# Calculated formation energy and volume per atom for crystals of space group P4/mmm that contain rhodium

Using PBEsol in GPAW, we computed the formation energy and volume per atom of 14 crystals of space group P4/mmm that contain rhodium. The table summarizes these results.

| crystal | formation energy (eV/atom) | volume per atom (Å³) |
|---|---|---|
| Co2NiRh | 0.0707 | 11.5 |
| Ti2MnRh | −0.6462 | 13.5 |
| NbAl5Rh4 | −0.9112 | 13.9 |
| Ti2CuRh | −0.4106 | 14.2 |
| NiAg2Rh | 0.3116 | 14.3 |
| NbRhIr2 | −0.5988 | 14.5 |
| TiRh2W | −0.4192 | 14.5 |
| Al3Rh | −0.4847 | 15.0 |
| Al4CoRh | −0.5406 | 15.7 |
| TiAl5Rh | −0.5459 | 15.9 |
| Al4CuRh | −0.3448 | 16.4 |
| Al2Rh | −0.6698 | 16.7 |
| Hf2VRh | −0.4163 | 17.0 |
| La2In8Rh | −0.5161 | 24.4 |

The formation energy spans from −0.9112 eV/atom for NbAl5Rh4 to 0.3116 eV/atom for NiAg2Rh. In this set, the formation energy does not follow the volume per atom in any clear way. Ti2CuRh and NiAg2Rh have nearly the same volume per atom, at 14.2 Å³ and 14.3 Å³. Their formation energies differ clearly, at −0.4106 eV/atom and 0.3116 eV/atom.